Computed mean nearest-neighbour distance and density of crystals of space group P4/mmm

We calculate the mean nearest-neighbour distance and density of 12 crystals of space group P4/mmm with PET-MAD-S 1.6 in UPET and collect the values in the table below. The mean atomic mass does not come from the calculations. It follows from the formula.

| crystal | mean nearest-neighbour distance (Å) | mean atomic mass (u) | density (g/cm³) |
|---|---|---|---|
| CsRbAu2 | 3.61 | 153.08 | 7.0 |
| AuPd | 2.82 | 151.69 | 15.4 |
| ZnCd2Pt | 2.81 | 121.32 | 11.6 |
| AgSn | 3.11 | 113.29 | 8.7 |
| GePb3S4 | 2.84 | 102.81 | 6.7 |
| Cs2HgGeBr6 | 2.99 | 101.85 | 4.9 |
| PtGe3TeSe3 | 2.76 | 97.19 | 7.5 |
| Ti2TaNbRu4 | 2.70 | 96.73 | 10.5 |
| Ba2NbSnO6 | 2.22 | 58.23 | 6.9 |
| NaInO | 2.26 | 51.27 | 5.2 |
| BaSrLi2Cl6 | 2.60 | 45.15 | 3.4 |
| Al2AsN | 2.36 | 35.72 | 4.4 |

BaSrLi2Cl6 shows the lowest density, 3.4 g/cm³, and AuPd the highest, 15.4 g/cm³. A higher mean atomic mass tends to go with a higher density.

CsRbAu2 breaks the pattern relative to Ti2TaNbRu4. Its mean atomic mass is higher (153.08 u against 96.73 u), and still its density is lower (7.0 g/cm³ against 10.5 g/cm³). The volume per atom explains the result. For CsRbAu2 it is 36.358 Å³, for Ti2TaNbRu4 only 15.300 Å³. This difference more than makes up for the heavier atoms of CsRbAu2, so CsRbAu2 has the lower density. CsRbAu2 and AuPd have nearly the same mean atomic mass (153.08 u and 151.69 u) but clearly different densities (7.0 g/cm³ and 15.4 g/cm³).